Calculated density and volume per atom of crystals of four elements

Using UPET with PET-MAD-S 1.6+D3(BJ), we computed the density and volume per atom for a set of 15 crystals of four elements, listed in the table that follows. Mean atomic masses are included for reference. They come from the formulas, not from the calculations.

\begin{tabular}{lrrrr}
\hline
crystal & structure & density (g/cm³) & mean atomic mass (u) & volume per atom (Å³) \\
\hline
Cs2MgCdBr6 & P-6m2 & 4.445 & 88.20 & 32.9 \\
Bi2Sb4Te7Se2 & C2/m & 6.702 & 130.41 & 32.3 \\
BiSbTe2Se & C2/m & 6.919 & 132.98 & 31.9 \\
YTaBr2Cl6 & P1 & 3.658 & 64.24 & 29.2 \\
ZnCdSeS & P3m1 & 5.092 & 72.21 & 23.5 \\
Mg2Zn2TeS3 & Pmm2 & 3.652 & 50.39 & 22.9 \\
CuBiSeCl2 & Cmcm & 6.257 & 84.48 & 22.4 \\
Al2Ga2InP5 & Cm & 3.656 & 46.31 & 21.0 \\
Mo2TeSe2S & P3m1 & 6.707 & 84.92 & 21.0 \\
Ga10SbAsP8 & Pm & 4.530 & 57.09 & 20.9 \\
Ca2MgCdF8 & Pmm2 & 4.139 & 30.74 & 12.3 \\
Y2Sc2AlN5 & Cm & 4.959 & 36.47 & 12.2 \\
YAlInN3 & P3m1 & 6.490 & 45.45 & 11.6 \\
RbInH8N4 & P4/n & 2.736 & 18.88 & 11.5 \\
CaLiAlF6 & P-31c & 3.028 & 20.89 & 11.5 \\
\hline
\end{tabular}

The highest density belongs to BiSbTe2Se and the lowest density to RbInH8N4, with 6.919 g/cm³ and 2.736 g/cm³ respectively. The mean atomic mass and the density follow each other fairly well. A higher mean atomic mass usually means a higher density. Not every crystal fits, though. Cs2MgCdBr6 has a mean atomic mass of 88.20 u against 45.45 u for YAlInN3, but its density, at 4.445 g/cm³, is lower than the 6.490 g/cm³ of YAlInN3. For Cs2MgCdBr6 the atoms are heavier than for YAlInN3, yet the density is lower. The larger volume per atom explains this: 32.9 Å³ for Cs2MgCdBr6 against 11.6 Å³ for YAlInN3. YTaBr2Cl6 does not follow the tendency either. Its mean atomic mass of 64.24 u is higher than the 36.47 u of Y2Sc2AlN5, while its density of 3.658 g/cm³ is lower than that of Y2Sc2AlN5, which is 4.959 g/cm³. YTaBr2Cl6 falls behind Y2Sc2AlN5 in density because its atoms take up more space, 29.2 Å³ per atom compared with 12.2 Å³. That more than makes up for their greater mass. Close in mean atomic mass (46.31 u and 45.45 u), Al2Ga2InP5 and YAlInN3 still end up well apart in density (3.656 g/cm³ and 6.490 g/cm³). The 5 crystals that contain selenium have a mean density of 6.335 g/cm³, compared with 4.129 g/cm³ for the rest.